### Calculated maximum shift of a host atom and defect formation energy of point defects in crystals that contain indium

The table lists the maximum shift of a host atom and defect formation energy of 20 point defects in crystals that contain indium, calculated with PBEsol in GPAW 26.7.0.

```
crystal      crystal structure                                                       defect  max. shift of a host atom (Å)  defect formation energy (eV)
In2Bi                    P-6m2           Bi-on-In antisite (14-fold site), cell of 27 atoms                           0.03                           0.1
MgIn2                   I4/mmm                          Mg-on-In antisite, cell of 27 atoms                           0.08                          −0.3
Li2InIr                  F-43m                                 Ir vacancy, cell of 31 atoms                           0.09                           0.2
AlGaIn2As4                 R3m  Al-on-As antisite (next to 1 Ga and 3 In), cell of 32 atoms                           0.09                           2.0
Al5InAs6                    Cm                            Li interstitial, cell of 25 atoms                           0.11                           0.3
AlIn3P4                  P-43m                          Al-on-In antisite, cell of 32 atoms                           0.14                          −0.7
AlIn5P6                     Cm            Al-on-In antisite (site 3 of 5), cell of 24 atoms                           0.14                          −0.7
InBi2SbTe6                   –            Te vacancy (site 5 of 6), sheet, cell of 19 atoms                           0.16                           1.0
ScAlIn2N4                 Cmmm                          In-on-Al antisite, cell of 32 atoms                           0.17                           2.4
Al5InN6                     R3                   Al vacancy (site 2 of 3), cell of 23 atoms                           0.21                           9.5
Al2In2SbAs3                R3m                          Al-on-Sb antisite, cell of 32 atoms                           0.21                           1.0
In2AsP                      Pm             P-on-In antisite (site 6 of 6), cell of 24 atoms                           0.22                           1.9
Ga5InAs6                  Pmm2                   Ga vacancy (site 1 of 3), cell of 23 atoms                           0.37                           3.2
InCuSe2                  I-42d                          Cu-on-Se antisite, cell of 32 atoms                           0.39                           2.9
GaInAs2                  P-4m2                                 In vacancy, cell of 31 atoms                           0.41                           3.1
Zn2In2S5                     –            In vacancy (4-fold site), sheet, cell of 35 atoms                           0.45                           1.8
Al2In2As3P                 R3m                  As vacancy (next to 4 In), cell of 31 atoms                           0.58                           2.1
InN                zinc blende                             N interstitial, cell of 33 atoms                           0.61                           3.4
Al5InAs5P                   Cm                   As vacancy (site 5 of 5), cell of 35 atoms                           0.95                           3.3
AlIn2P3                   P3m1                            In interstitial, cell of 25 atoms                           2.64                           3.6
```

Splitting the table, the 3 crystals that contain nitrogen average 5.1 eV in defect formation energy, while the others average 1.5 eV. The defect formation energy and the maximum shift of a host atom tend to rise together. The tendency does not hold for the Al vacancy in Al5InN6 and the As vacancy in Al2In2As3P. Although the Al vacancy in Al5InN6 has the higher defect formation energy of the two (9.5 eV, 2.1 eV), its maximum shift of a host atom of 0.21 Å is smaller than the 0.58 Å of the As vacancy in Al2In2As3P. The In-on-Al antisite in ScAlIn2N4 and the In vacancy in Zn2In2S5 are a further exception. The In-on-Al antisite in ScAlIn2N4 has the higher defect formation energy (2.4 eV against 1.8 eV), yet its maximum shift of a host atom of 0.17 Å is smaller than that of the In vacancy in Zn2In2S5, which is 0.45 Å.

We treat the defects as neutral. Their energies refer to exchange of atoms with the pure elements.